**Formation energy, Debye temperature, mean nearest-neighbour distance and Poisson's ratio across crystals that contain phosphorus**

The formation energy, Debye temperature, mean nearest-neighbour distance and Poisson's ratio below are computed values. We got them with SevenNet-0 in SevenNet 0.13.0, for 10 crystals that contain phosphorus.

| crystal | formation energy (eV/atom) | elastic Debye temperature (K) | mean nearest-neighbour distance (Å) | Poisson's ratio |
|---|---|---|---|---|
| Al4Bi2SbP (P3m1) | -0.09 | 198.45 | 2.607 | 0.34 |
| Ga2In2SbP3 (Cm) | -0.20 | 229.75 | 2.499 | 0.32 |
| Al2In3As4P (R3m) | -0.32 | 229.76 | 2.545 | 0.33 |
| Zn2PBr (P-6m2) | -0.21 | 230.48 | 2.540 | 0.36 |
| In2AsP (R3m) | -0.22 | 231.57 | 2.603 | 0.31 |
| TaWMo2P4 (Cm) | -0.66 | 349.42 | 2.453 | 0.37 |
| Al7Sb2P5 (R3m) | -0.46 | 354.90 | 2.403 | 0.33 |
| Sr2Ti2P2OF2 (I4/mmm) | -2.42 | 395.04 | 2.344 | 0.30 |
| GaB3P4 (P-43m) | -0.28 | 486.56 | 2.037 | 0.33 |
| Al4AsP3 (Pm-3m) | -0.37 | 534.72 | 2.567 | 0.28 |

Put the Debye temperature next to the formation energy. Mostly, when one goes up, the other goes down. Here's an exception. The Debye temperature of GaB3P4, 486.56 K, is higher than the 349.42 K of TaWMo2P4. Even so, the formation energy of GaB3P4 is higher: -0.28 eV/atom, where TaWMo2P4 has -0.66 eV/atom.

One more case is In2AsP against Al2In3As4P. The Debye temperature goes 231.57 K for In2AsP and 229.76 K for Al2In3As4P. The formation energy goes -0.22 eV/atom for In2AsP and -0.32 eV/atom for Al2In3As4P. So In2AsP has the higher Debye temperature, but its formation energy is higher. The formation energy runs from -2.42 eV/atom for Sr2Ti2P2OF2 up to -0.09 eV/atom for Al4Bi2SbP.